Crystals of space group P-6m2 that contain selenium with their computed Debye temperature, bulk modulus and shear modulus

Listed are 9 crystals of space group P-6m2 that contain selenium together with their Debye temperature, bulk modulus and shear modulus. The numbers come from calculations with PBEsol, run in VASP.

| crystal | elastic Debye temperature (K) | bulk modulus (GPa) | shear modulus (GPa) |
|---|---|---|---|
| MgPbSeS | 242 | 61.48 | 26.4 |
| Y4As2Se3 | 236 | 60.48 | 22.9 |
| MgZnSe2 | 234 | 56.78 | 17.5 |
| Y4P2Se3 | 226 | 61.92 | 18.6 |
| AlGaIn2Se6 | 217 | 64.77 | 19.2 |
| MgCuSe2 | 210 | 63.09 | 14.2 |
| MgCdSe2 | 203 | 54.13 | 15.1 |
| Y4AsPSe3 | 193 | 59.11 | 14.2 |
| MgHgSe2 | 164 | 53.26 | 12.8 |

Of all entries, MgPbSeS has the highest Debye temperature (242 K) and MgHgSe2 has the lowest Debye temperature (164 K). There is a general tendency for a higher shear modulus to go with a higher Debye temperature. Do not expect it to hold for every pair. The trend does not hold for AlGaIn2Se6 compared with MgZnSe2. Although AlGaIn2Se6 has the higher shear modulus, 19.2 GPa against 17.5 GPa, its Debye temperature of 217 K is lower than the 234 K of MgZnSe2. The series MgZnSe2 234 K, MgCdSe2 203 K, MgHgSe2 164 K replaces one element by the next one down its group each time. The Debye temperature decreases at each step.